For this exercise, the Young's modulus, bulk modulus and Poisson's ratio of 9 crystals that contain zirconium were calculated with PET-OMat-S, using UPET, and collected in the table below.

| crystal | Young's modulus (GPa) | bulk modulus (GPa) | Poisson's ratio |
|---|---|---|---|
| ZrTiSi (P4/nmm) | 143.33 | 123 | 0.31 |
| ZrPtSi2 (Pmn2_1) | 146.71 | 151 | 0.34 |
| ZrNb2IrSi4 (Pm) | 171.45 | 171 | 0.33 |
| ZrTaSi2 (Pmc2_1) | 250.89 | 167 | 0.25 |
| Zr4CrN5 (Immm) | 319.47 | 232 | 0.27 |
| Zr5HfN6 (C2/m) | 329.10 | 238 | 0.27 |
| ZrHf2VN4 (Cmmm) | 333.94 | 249 | 0.28 |
| ScZrN2 (Pmmn) | 368.11 | 215 | 0.21 |
| Zr3HfC3N (R3m) | 391.89 | 224 | 0.21 |

- As a rule, though not without exceptions, the crystals with the higher bulk modulus were also those with the higher Young's modulus.
- Comparing Zr4CrN5 with ScZrN2 gave a counterexample. The bulk modulus of Zr4CrN5, 232 GPa, was higher than that of ScZrN2, 215 GPa, whereas its Young's modulus, 319.47 GPa, was lower than the 368.11 GPa found for ScZrN2.
- We also recorded an exception for Zr5HfN6 against Zr3HfC3N. With bulk modulus values of 238 GPa and 224 GPa, Zr5HfN6 was the one with the higher bulk modulus, but its Young's modulus (329.10 GPa) was lower than that of Zr3HfC3N (391.89 GPa).

It should be kept in mind that calculations like these do not show whether all of these crystals can be made. Some exist only on paper.